**Density and mean nearest-neighbour distance across crystals of space group I4_1/amd**

Using MACE 0.3.16 and MACE-MPA-0+D3(BJ), the density and mean nearest-neighbour distance were calculated for 6 crystals of space group I4_1/amd, as listed in the table below. The column for the mean atomic mass is taken from the formula rather than from the calculations.

```json
[
  {"crystal": "ZrTiO4", "density (g/cm³)": 4.490, "mean nearest-neighbour distance (Å)": 1.863, "mean atomic mass (u)": 34},
  {"crystal": "YAlN2", "density (g/cm³)": 5.085, "mean nearest-neighbour distance (Å)": 2.039, "mean atomic mass (u)": 36},
  {"crystal": "ScAgO2", "density (g/cm³)": 6.161, "mean nearest-neighbour distance (Å)": 2.135, "mean atomic mass (u)": 46},
  {"crystal": "HfTiO4", "density (g/cm³)": 6.584, "mean nearest-neighbour distance (Å)": 1.856, "mean atomic mass (u)": 48},
  {"crystal": "ZrHfO4", "density (g/cm³)": 8.404, "mean nearest-neighbour distance (Å)": 2.196, "mean atomic mass (u)": 56},
  {"crystal": "HfSnO4", "density (g/cm³)": 7.563, "mean nearest-neighbour distance (Å)": 1.978, "mean atomic mass (u)": 60}
]
```

Crystals with a higher mean atomic mass mostly have a higher density as well. HfSnO4 and ZrHfO4 go against this: HfSnO4 has a mean atomic mass of 60 u and ZrHfO4 one of 56 u, but the density is 7.563 g/cm³ for HfSnO4 and 8.404 g/cm³ for ZrHfO4, so that of HfSnO4 is lower.

HfSnO4 is the less dense of the two even though its atoms are heavier. The reason is that they take up more room: 13.2 Å³ per atom against 11.0 Å³ for ZrHfO4. Since density is mean atomic mass over volume per atom, the extra volume more than offsets the extra mass. The highest density belongs to ZrHfO4, and the lowest to ZrTiO4.